**Crystals of four elements, calculated Poisson's ratio and volume per atom**

The 11 crystals of four elements in the table come with their Poisson's ratio and volume per atom. These are r2SCAN results from the unnamed code.

<table>
<tr><th>crystal</th><th>structure</th><th>Poisson's ratio</th><th>volume per atom (Å³)</th></tr>
<tr><td>Zn2Cd3Hg3Se8</td><td>Cmm2</td><td>0.36</td><td>27.43</td></tr>
<tr><td>PdPt3Te3Se5</td><td>R3</td><td>0.37</td><td>21.64</td></tr>
<tr><td>NaTi2BiO6</td><td>P4mm</td><td>0.30</td><td>12.64</td></tr>
<tr><td>Al3Ga2InN6</td><td>P31m</td><td>0.26</td><td>11.51</td></tr>
<tr><td>TaVRuW</td><td>F-43m</td><td>0.32</td><td>15.04</td></tr>
<tr><td>Cd5HgSeS5</td><td>P31m</td><td>0.37</td><td>26.05</td></tr>
<tr><td>ScGa11Ge6O30</td><td>P1</td><td>0.33</td><td>11.15</td></tr>
<tr><td>Nb4Al2CN</td><td>P-3m1</td><td>0.25</td><td>14.23</td></tr>
<tr><td>ZnCd3SeS3</td><td>Amm2</td><td>0.36</td><td>24.67</td></tr>
<tr><td>Sr2LiRuO6</td><td>I4/m</td><td>0.33</td><td>11.90</td></tr>
<tr><td>CaInAsSe</td><td>R3m</td><td>0.43</td><td>31.87</td></tr>
</table>

- Crystals with a higher Poisson's ratio mostly have a larger volume per atom as well.
- ScGa11Ge6O30 breaks the pattern when set beside Nb4Al2CN. Its Poisson's ratio is higher (0.33 against 0.25). Its volume per atom, however, is smaller (11.15 Å³ against 14.23 Å³).
- The 5 crystals that contain selenium have a mean Poisson's ratio of 0.38. The others average 0.30.
- CaInAsSe has the highest Poisson's ratio here (0.43). Nb4Al2CN has the lowest (0.25).